### Computed volume per atom, density of states near the Fermi level and formation energy across crystals of three elements

This table gives the volume per atom, density of states near the Fermi level and formation energy of 11 crystals of three elements as calculated with PBE in VASP 6.6.1. Unlike the other columns, the mean atomic mass needs no calculation. It is fixed by the chemical formula.

```
crystal       structure  volume per atom (Å³)  DOS within 0.2 eV of the Fermi level (states/eV per atom)  formation energy (eV/atom)  mean atomic mass (u)
Al2CuPt            P4mm                 14.61                                                      0.255                       -0.57                 78.15
Li3AuBr4         I4/mmm                 22.65                                                      0.087                       -1.17                 67.18
Li2BC2           I4/mmm                  9.83                                                      0.285                        0.68                  9.74
MnHgSi     half-Heusler                 20.41                                                      0.503                        0.57                 94.54
InSbTe3            Immm                 31.92                                                      0.399                       -0.13                123.88
Ga3Au3Sn2          Pmm2                 23.54                                                      0.468                       -0.03                129.69
LaRu2P2          I4/mmm                 17.79                                                      0.536                       -1.05                 80.60
TaNbS8             P422                 19.11                                                      0.245                       -0.54                 53.03
Al3Pd4Ge             R3                 14.97                                                      0.212                       -0.77                 72.41
NdNi2Ge2         I4/mmm                 17.11                                                      1.964                       -0.64                 81.38
CuBiH4             R-3m                 10.54                                                      0.261                        0.58                 46.09
```

In most pairs of crystals, the one with the higher mean atomic mass also has the larger volume per atom. The tendency does not hold for NdNi2Ge2 compared with Li3AuBr4. With 81.38 u its mean atomic mass is higher than the 67.18 u of Li3AuBr4, while its volume per atom of 17.11 Å³ is smaller than 22.65 Å³.

PBE usually gives volumes slightly larger than measured, and so densities slightly too low.